Calculated values of mean nearest-neighbour distance, band gap and formation energy for 13 crystals that contain phosphorus follow. Method: PBEsol+D3(BJ), program: SIESTA. The column of mean atomic mass was taken from the formulas, not computed.

| crystal | structure | mean nearest-neighbour distance (Å) | band gap (eV) | formation energy (eV/atom) | mean atomic mass (u) |
|---|---|---|---|---|---|
| Ca3P2O8 | R-3m | 1.7188 | 5.55 | −3.041 | 23.9 |
| Ca3AsPO8 | R3m | 1.7767 | 4.25 | −2.667 | 27.2 |
| AlGaPN | R3m | 2.0585 | 0.00 | −0.587 | 35.4 |
| Ga3P2N | P3m1 | 2.1521 | 0.00 | −0.285 | 47.5 |
| In3BP4 | P-43m | 2.2264 | 0.51 | −0.029 | 59.9 |
| In3P2N | P3m1 | 2.3516 | 0.00 | −0.009 | 70.1 |
| Al3GaP4 | P-43m | 2.3549 | 1.46 | −0.465 | 34.3 |
| Mg2SiPbP4 | I-4 | 2.3613 | 0.83 | −0.176 | 51.0 |
| Ga5As2P3 | R3m | 2.3665 | 1.23 | −0.321 | 59.1 |
| Ga5As2P3 | I-4m2 | 2.3808 | 1.29 | −0.321 | 59.1 |
| AlInP2 | R3m | 2.4010 | 1.24 | −0.296 | 50.9 |
| AlIn2P3 | P3m1 | 2.4433 | 1.34 | −0.236 | 58.3 |
| Ga4Sb2AsP | Pm | 2.4469 | 0.25 | −0.167 | 78.5 |

Where the formation energy is higher, the mean atomic mass is usually higher too. The trend breaks for Ga3P2N and Ga5As2P3 (R3m). Although the formation energy of Ga3P2N is higher, at −0.285 eV/atom against −0.321 eV/atom, its mean atomic mass of 47.5 u is lower than the 59.1 u of Ga5As2P3 (R3m). Of all entries, In3P2N reaches the highest formation energy (−0.009 eV/atom), while Ca3P2O8 has the lowest (−3.041 eV/atom).